# C-axis Drude plasma energy, c-axis product of resistivity and mean free path and volume per atom across crystals of space group I4/mmm that contain tin

This entry covers 6 crystals of space group I4/mmm that contain tin. Their c-axis Drude plasma energy, c-axis product of resistivity and mean free path and volume per atom come from PBE calculations run in VASP 6.6.1.

```
crystal   c-axis Drude plasma energy (eV)  c-axis product of resistivity and mean free path (×10⁻¹⁶ Ω m²)  volume per atom (Å³)
CuPdSn                                4.9                                                          16.918                 17.19
NiCuSn                                4.5                                                          16.064                 15.17
CuAuSn                                5.9                                                          14.976                 18.78
LaNi2Sn2                              5.1                                                          10.048                 21.22
In3Sn                                 9.3                                                           7.687                 27.71
InSn3                                 9.7                                                           7.353                 27.87
```

- InSn3 has the largest volume per atom in the table, at 27.87 Å³, and NiCuSn the smallest, at 15.17 Å³.
- As a rule, the c-axis Drude plasma energy and the volume per atom go up together here, though not in every case.
- It does not hold for CuAuSn and LaNi2Sn2. Here the crystal with the higher c-axis Drude plasma energy, CuAuSn (5.9 eV against 5.1 eV), is also the one whose volume per atom is smaller (18.78 Å³ against 21.22 Å³).
- For the 3 crystals that contain copper, the mean volume per atom is 17.05 Å³, while the other crystals average 25.60 Å³.

Measured volumes are usually a bit smaller than those from PBE, so densities from PBE are usually a bit too low.